Films that contain copper: maximum atomic spin moment, surface energy and mean nearest-neighbour distance

All values in the table below are results of calculations with PBEsol in VASP. They give the maximum atomic spin moment, surface energy and mean nearest-neighbour distance of 12 films that contain copper.

| crystal | crystal structure | film | max. spin moment of an atom (μB) | surface energy (J/m²) | mean nearest-neighbour distance (Å) |
|---|---|---|---|---|---|
| MnCu2Sn(001) | Cmcm | 8.6 Å | 3.7 | 1.18 | 2.6109 |
| CrCuS2(11-20) | R3m | 5.2 Å | 3.0 | 0.78 | 2.2318 |
| CoNiCu(100) | Imm2 | 6.1 Å | 1.9 | 2.47 | 2.3681 |
| Co2Ni2Cu(001) | Immm | 18.6 Å | 1.9 | 2.91 | 2.4051 |
| CoCu3Ag(010) | Imm2 | 3.6 Å | 1.8 | 1.73 | 2.4773 |
| AlCo2Cu2(110) | Imm2 | 6.2 Å | 1.6 | 1.79 | 2.4179 |
| CoCu2(001) | I4/mmm | 11.0 Å | 1.6 | 1.85 | 2.4518 |
| CoCu4(100) | C2/m | 7.3 Å | 1.5 | 2.06 | 2.4580 |
| CoCu3(111) | Cu3Au type | 6.1 Å | 1.4 | 1.81 | 2.4799 |
| CoCuO4(100) | Cmmm | 6.0 Å | 0.8 | 0.93 | 1.8042 |
| Na2CuF4(010) | P2_1/c | 13.8 Å | 0.7 | 0.47 | 2.0044 |
| NiCu(110) | P4/nmm | 7.0 Å | 0.5 | 2.23 | 2.4093 |

With respect to the maximum atomic spin moment, the extremes are MnCu2Sn(001) at 3.7 μB and NiCu(110) at 0.5 μB. A relation between the mean nearest-neighbour distance and the maximum atomic spin moment is not apparent from these data. The mean nearest-neighbour distance hardly distinguishes Co2Ni2Cu(001) from NiCu(110) (2.4051 Å against 2.4093 Å). The maximum atomic spin moment, however, is 1.9 μB for Co2Ni2Cu(001) and 0.5 μB for NiCu(110).